## Calculated outward shift of the neighbours and maximum shift of a host atom of phosphorus vacancies

The table lists the outward shift of the neighbours and maximum shift of a host atom of 10 phosphorus vacancies. All values were calculated with PBEsol in the unnamed plane-wave code.

```
crystal	crystal structure	defect	mean outward shift of neighbours (Å)	max. shift of a host atom (Å)
NiAsP	Pca2_1	P vacancy, cell of 23 atoms	-0.222	1.0
Al3B2AsP4	R3m	P vacancy (site 3 of 4), cell of 39 atoms	0.376	0.4
Ga2AsP	Pm	P vacancy (site 2 of 3), cell of 23 atoms	-0.104	0.4
FePI	Pmn2_1	P vacancy, cell of 23 atoms	0.191	0.3
Al3Ga2Sb3P2	R3m	P vacancy (site 2 of 2), cell of 39 atoms	-0.488	1.9
LiNi2P2	I4/mmm	P vacancy, cell of 24 atoms	0.007	0.2
AlIn5Sb2P4	P3m1	P vacancy (site 1 of 4), cell of 35 atoms	-0.429	1.5
HgP4	P2_1/c	P vacancy (next to 2 P), cell of 39 atoms	-0.249	0.8
In3SbAsP	Imm2	P vacancy, cell of 29 atoms	-0.322	0.6
Al2In2PN3	Cm	P vacancy, cell of 31 atoms	-0.149	0.4
```

The outward shift of the neighbours is largest for the P vacancy in Al3B2AsP4 and smallest for the P vacancy in Al3Ga2Sb3P2. The two values are 0.376 Å and -0.488 Å. In most cases, where the maximum shift of a host atom is larger, the outward shift of the neighbours is smaller. Not all pairs follow the trend. The P vacancy in NiAsP has a larger maximum shift of a host atom than the P vacancy in In3SbAsP (1.0 Å vs. 0.6 Å). Its outward shift of the neighbours is larger, though: -0.222 Å vs. -0.322 Å. The same break in the trend appears for the P vacancy in Al3B2AsP4 and the P vacancy in LiNi2P2. The maximum shift of a host atom of the P vacancy in Al3B2AsP4 (0.4 Å) is larger than that of the P vacancy in LiNi2P2 (0.2 Å). Even so, the outward shift of the neighbours of the P vacancy in Al3B2AsP4 (0.376 Å) is larger than that of the P vacancy in LiNi2P2 (0.007 Å). The 3 crystals that contain antimony have a mean outward shift of the neighbours of -0.413 Å. The rest average -0.021 Å.